This table holds calculated values of the density, shear modulus, volume per atom and formation energy for 10 crystals that contain titanium. The calculations were done in UPET at the PET-OMat-S level.

```
crystal	density (g/cm³)	shear modulus (GPa)	volume per atom (Å³)	formation energy (eV/atom)
TiPdGe (half-Heusler)	7.12	55	17.63	-0.62
SrTiGa4 (P6/mmm)	5.47	32	20.95	-0.29
Ti4NiPt3Si4 (P-43m)	7.98	76	16.43	-0.89
ZrTi3CrN5 (Cm)	5.90	140	10.05	-1.47
TiTaVC3 (I4mm)	8.54	185	10.23	-0.67
ZrTiAs2 (P-6m2)	6.31	65	19.02	-1.02
Ti2NbAl8 (Cm)	3.79	76	16.10	-0.35
ZrHfTiPdSi4 (Pm)	6.86	47	16.23	-0.63
Ti2TaNbAl4Ru8 (I4/mmm)	9.22	100	14.47	-0.72
Li2TiNiS4 (P2/m)	3.24	32	15.94	-1.05
```

There is a general tendency for the volume per atom to be smaller in crystals whose shear modulus is higher. An exception appears with ZrTiAs2 and Li2TiNiS4. The volume per atom of ZrTiAs2 is larger (19.02 Å³, against 15.94 Å³ for Li2TiNiS4), even though ZrTiAs2 has the higher shear modulus (65 GPa, against 32 GPa).